Computed band gaps for crystals that contain nitrogen

For 9 crystals that contain nitrogen, the band gaps were computed with PBE in GPAW 26.7.0, and the results appear in the table. The calculations started from structures that had already been relaxed with PBEsol. The mean atomic mass in the table was not a result of the calculations. It followed directly from the chemical formula.

```
crystal           mean atomic mass (u)  band gap (eV)
AlNO4 (P3_121)                   17.50           5.66
Al6PN5 (Cm)                      21.91           1.48
GaAlN2 (P2/m)                    31.18           0.27
Ti8CN3 (C222)                    36.41           0.00
Y2AlGaN4 (Cm)                    41.32           1.35
HfTi3N4 (Pm-3m)                  47.26           0.00
AlGa3In4N8 (P-4)                 50.47           0.65
Nb4CN2 (I-4m2)                   58.81           0.00
ZrHfN2 (P3m1)                    74.43           0.00
```

Where the mean atomic mass was higher, the band gap was usually smaller. Not every pair followed this tendency. AlGa3In4N8 had the higher mean atomic mass (50.47 u against 36.41 u for Ti8CN3), yet its band gap was larger: 0.65 eV against 0.00 eV. Averaged over the 5 crystals that contain aluminium, the band gap came to 1.88 eV. For the others it was 0.00 eV.